# Notes on nitrogen-doped crystals: change in volume per atom and density of states near the Fermi level

The table lists 20 nitrogen-doped crystals with their change in volume per atom and density of states near the Fermi level. All values were calculated with PBEsol in the unnamed code.

| crystal | crystal structure | defect | change in volume (%) | DOS within 0.4 eV of the Fermi level (states/eV per atom) |
|---|---|---|---|---|
| InP | rock salt | N-doped, cell of 32 atoms | -1.1 | 0.4 |
| Sr2Cu3O5 | Cmmm | N-doped, cell of 40 atoms | 0.1 | 0.3 |
| Ge7Pb | Pmm2 | N-doped, cell of 32 atoms | -3.0 | 0.2 |
| MnCo3O4 | Cmmm | N-doped, cell of 24 atoms | -4.9 | 0.9 |
| SrCu2O3 | Cmmm | N-doped, cell of 36 atoms | 0.2 | 0.4 |
| SrNi4O8 | R-3m | N-doped, cell of 26 atoms | -0.5 | 0.5 |
| Ir3S8 | R-3 | N-doped, cell of 33 atoms | -2.0 | 0.3 |
| VB2 | P6/mmm | N-doped, cell of 24 atoms | 0.6 | 0.5 |
| Cr23C6 | Fm-3m | N-doped, cell of 29 atoms | -0.3 | 0.8 |
| TaNbC2 | R-3m | N-doped, cell of 28 atoms | -0.2 | 0.3 |
| TiNbS4 | Cmmm | N-doped, cell of 24 atoms | -1.7 | 0.4 |
| BaRuO3 | P6_3/mmc | N-doped, cell of 30 atoms | 0.4 | 0.6 |
| La3AlO | Pm-3m | N-doped, cell of 40 atoms | 0.5 | 0.6 |
| ZrH2 | I4/mmm | N-doped, cell of 48 atoms | 1.9 | 0.3 |
| NbS | NiAs type | N-doped, cell of 36 atoms | -1.4 | 0.6 |
| Ti3C2F | P-4m2 | N-doped, cell of 24 atoms | -1.6 | 0.7 |
| HfNbAlC | P-3m1 | N-doped, cell of 32 atoms | -0.8 | 0.3 |
| Nb2Si3C5 | P3m1 | N-doped, cell of 40 atoms | -0.4 | 0.3 |
| PaSO | half-Heusler | N-doped, cell of 24 atoms | -1.9 | 1.5 |
| GeSn2C | Pmn2_1 | N-doped, cell of 32 atoms | 0.2 | 0.2 |

At the top of the range lies N-doped ZrH2, with a change in volume per atom of 1.9 %. At the bottom lies N-doped MnCo3O4, with -4.9 %. No clear connection between the density of states near the Fermi level and the change in volume per atom can be seen here.